Table of volume per atom, elastic constant C12 and elastic constant C11 for crystals that contain selenium

With VASP 6.6.1, the volume per atom, elastic constant C12 and elastic constant C11 were computed at the PBE+D3(BJ) level for 6 crystals that contain selenium, which are collected in the following table.

| crystal | structure | volume per atom (Å³) | C12 (GPa) | C11 (GPa) |
|---|---|---|---|---|
| PtSe2 | CdI2 type | 19.8 | 61.76 | 192.4 |
| HfPtSe3S | P3m1 | 22.0 | 35.84 | 138.6 |
| Hf2Se3S | P-3m1 | 23.5 | 24.19 | 126.2 |
| SnSeS | P3m1 | 24.0 | 30.75 | 113.2 |
| Ga2SeS | R3m | 22.9 | 26.05 | 102.5 |
| CdSe | zinc blende | 28.7 | 45.44 | 60.2 |

The volume per atom ranges from 19.8 Å³ for PtSe2 to 28.7 Å³ for CdSe. In general, a larger volume per atom goes with a lower elastic constant C11 in this table, although the relation does not hold for every pair. One deviation is found for Hf2Se3S and Ga2SeS. The volume per atom is 23.5 Å³ for Hf2Se3S and 22.9 Å³ for Ga2SeS, while the elastic constant C11 is 126.2 GPa and 102.5 GPa, so the elastic constant C11 of Hf2Se3S is higher despite its larger volume per atom.